**Comparison of ionisation energy and minimum direct gap across films with (10-10) faces**

Calculations with PBE in GPAW 26.7.0 were carried out for 9 films with (10-10) faces, and the resulting ionisation energy and minimum direct gap are tabulated below. Prior to these calculations, each crystal structure was relaxed with PBEsol.

\begin{tabular}{lrrrr}
\hline
crystal & crystal structure & film & ionisation energy (eV) & minimum direct gap (eV) \\
\hline
SiO2(10-10) & P3\_121 & 10.0 Å & 7.61 & 4.0 \\
ZnO(10-10) & wurtzite & 11.2 Å & 5.78 & 0.9 \\
AlN(10-10) & wurtzite & 5.4 Å & 5.69 & 2.7 \\
ZnSe(10-10) & wurtzite & 10.4 Å & 5.65 & 1.8 \\
CdSe(10-10) & wurtzite & 11.2 Å & 5.65 & 1.2 \\
CdTe(10-10) & wurtzite & 11.9 Å & 5.25 & 1.4 \\
ZnTe(10-10) & P6\_422 & 6.2 Å & 4.70 & 1.5 \\
PbSnS2(10-10) & R-3m & 5.9 Å & 4.28 & 0.5 \\
Ga3SbAs2(10-10) & – & 10 Å, Sb at the surface & 3.98 & 0.4 \\
\hline
\end{tabular}

On the whole, a larger minimum direct gap is accompanied by a higher ionisation energy, though some exceptions occur. If ZnTe(10-10) is compared with ZnO(10-10), the tendency is seen to be reversed. The minimum direct gap of ZnTe(10-10) (1.5 eV) is larger than that of ZnO(10-10) (0.9 eV), whereas its ionisation energy (4.70 eV) is lower than that of ZnO(10-10) (5.78 eV). At one end of the range lies SiO2(10-10), whose minimum direct gap of 4.0 eV is the largest in the table. At the other end lies Ga3SbAs2(10-10), with 0.4 eV.